Here are 10 crystals that contain lithium, with their minimum direct gap and effective electron mass as calculated with mBJ using VASP. Before these calculations, the crystal structures had been relaxed with PBEsol. Mean atomic mass comes straight from the formula rather than from the calculations.

```json
[
  {"crystal": "Li2O", "structure": "antifluorite", "mean atomic mass (u)": 10.0, "minimum direct gap (eV)": 7.50, "electron mass (mₑ)": 0.8},
  {"crystal": "NaLi4F5", "structure": "I4/mmm", "mean atomic mass (u)": 14.6, "minimum direct gap (eV)": 11.52, "electron mass (mₑ)": 0.8},
  {"crystal": "Li2S", "structure": "Pnma", "mean atomic mass (u)": 15.3, "minimum direct gap (eV)": 5.37, "electron mass (mₑ)": 0.9},
  {"crystal": "LiLaMo2O8", "structure": "I-4", "mean atomic mass (u)": 38.8, "minimum direct gap (eV)": 4.12, "electron mass (mₑ)": 2.6},
  {"crystal": "Li2BiAsO6", "structure": "R3", "mean atomic mass (u)": 39.4, "minimum direct gap (eV)": 2.90, "electron mass (mₑ)": 0.7},
  {"crystal": "LiInS2", "structure": "P3m1", "mean atomic mass (u)": 46.5, "minimum direct gap (eV)": 1.86, "electron mass (mₑ)": 0.3},
  {"crystal": "LiBiO3", "structure": "C2/m", "mean atomic mass (u)": 52.8, "minimum direct gap (eV)": 2.28, "electron mass (mₑ)": 0.6},
  {"crystal": "LiAuRe2O8", "structure": "I-4", "mean atomic mass (u)": 58.7, "minimum direct gap (eV)": 1.61, "electron mass (mₑ)": 1.3},
  {"crystal": "LiAuS2", "structure": "Pnnm", "mean atomic mass (u)": 67.0, "minimum direct gap (eV)": 1.81, "electron mass (mₑ)": 0.8},
  {"crystal": "Cs3LiGe4", "structure": "Pnma", "mean atomic mass (u)": 87.0, "minimum direct gap (eV)": 1.45, "electron mass (mₑ)": 0.7}
]
```

NaLi4F5 tops the list for minimum direct gap with 11.52 eV, while Cs3LiGe4 comes last with 1.45 eV. As a rule, the minimum direct gap falls as the mean atomic mass rises in this table. The tendency has exceptions, among them NaLi4F5 and Li2O. Although the mean atomic mass of NaLi4F5 is higher, at 14.6 u against 10.0 u, its minimum direct gap is larger: 11.52 eV against 7.50 eV.